### Table of formation energy and band gap for crystals of 5 elements

We calculated the formation energy and band gap of 15 crystals of 5 elements with r2SCAN in VASP. The table collects the results. These results say nothing about whether each crystal can be made, and some of them have only been proposed on paper.

| crystal | formation energy (eV/atom) | band gap (eV) |
|---|---|---|
| BaSrHfGeO6 (F-43m) | -3.12 | 4.93 |
| ScNbSiGeO8 (I-4m2) | -2.86 | 3.50 |
| ScZn2Al2InO8 (C2/m) | -2.66 | 3.35 |
| MnH4BrClO2 (Cm) | -1.21 | 3.03 |
| LaTiAlSnO6 (F-43m) | -3.03 | 2.22 |
| BaCaZrTiO6 (P4mm) | -3.48 | 2.02 |
| ZrZnCu2Se3S (P1) | -0.82 | 1.09 |
| Y6Sc4GaInN12 (C2/m) | -1.66 | 0.88 |
| HfCu2HgSeS3 (Cm) | -0.73 | 0.71 |
| Sc3GaIn2As2N8 (Pm) | -0.55 | 0.46 |
| Al2Ga6In4Sb9As3 (Cm) | -0.27 | 0.17 |
| Al2In2SbAs2P (Cmmm) | -0.07 | 0.00 |
| LaInCu2Te2O2 (P4mm) | -1.37 | 0.00 |
| KNbCdWO6 (F-43m) | -2.24 | 0.00 |
| Ga3B2SbAs3N3 (P31m) | 0.01 | 0.00 |

The formation energy ranges from -3.48 eV/atom for BaCaZrTiO6 to 0.01 eV/atom for Ga3B2SbAs3N3. In general, the band gap is smaller for crystals whose formation energy is higher.

Against this tendency, HfCu2HgSeS3 has a higher formation energy than KNbCdWO6 (-0.73 eV/atom and -2.24 eV/atom) and still a larger band gap (0.71 eV and 0.00 eV). Sc3GaIn2As2N8 is a further exception: its formation energy is higher than that of LaInCu2Te2O2 (-0.55 eV/atom vs. -1.37 eV/atom), yet its band gap is larger than that of LaInCu2Te2O2 (0.46 eV vs. 0.00 eV). Averaged over the 8 crystals that contain oxygen, the formation energy is -2.50 eV/atom. The remaining crystals average -0.58 eV/atom.